The table lists the lattice parameter a and density of 10 crystals with the hcp structure, calculated with PET-MAD-S 1.6 in UPET.

```
crystal,a (Å),density (g/cm³)
Re,2.76,21.0
Pt,2.75,20.9
Hf,3.20,13.2
Ru,2.70,12.4
Bi,3.50,11.1
Lu,3.43,10.3
Fe,2.43,9.4
Cd,2.94,8.4
Sn,3.34,7.3
Zn,2.56,7.2
```

Of all entries, the largest lattice parameter a belongs to Bi (3.50 Å) and the smallest lattice parameter a to Fe (2.43 Å). The density does not follow the lattice parameter a in any evident manner here.